Band gap and effective electron mass in crystals that contain aluminium

This table covers 6 crystals that contain aluminium. Its columns give the band gap and effective electron mass. The numbers come from WC calculations run in GPAW. All structures had been relaxed in advance. That relaxation used PBE, a different method. The mean atomic mass was not computed by the program. It is simply worked out from the formula.

| crystal | structure | band gap (eV) | mean atomic mass (u) | electron mass (mₑ) |
|---|---|---|---|---|
| AlGa3In2N6 | Cm | 1.0 | 45.82 | 0.120 |
| AlGaBP3 | C222_1 | 1.1 | 33.41 | 0.337 |
| HfAl2GeO6 | P4/mmm | 2.0 | 40.11 | 0.419 |
| Sr2AlIn3S8 | Pm | 2.3 | 57.37 | 0.292 |
| Sc2AlGaO6 | Cm | 3.6 | 28.26 | 0.445 |
| YAlO3 | C2/m | 3.9 | 32.78 | 0.954 |

Which crystal has the largest band gap? The answer is YAlO3, with 3.9 eV. The smallest band gap is found for AlGa3In2N6, with 1.0 eV. A pattern appears when we sort by band gap. As the band gap becomes larger, the effective electron mass mostly becomes larger. Some crystals may break the pattern.

The trend has exceptions, and Sr2AlIn3S8 and AlGaBP3 are one example. Sr2AlIn3S8 has a larger band gap than AlGaBP3 (2.3 eV versus 1.1 eV). Still, the effective electron mass of Sr2AlIn3S8 is smaller (0.292 mₑ versus 0.337 mₑ). Let us compare averages. The 3 crystals that contain oxygen have a mean band gap of 3.2 eV. The rest have a mean band gap of 1.5 eV. Band gaps calculated with WC are usually smaller than measured ones. A calculation does not prove that a crystal can be made. Some of these crystals exist only on paper.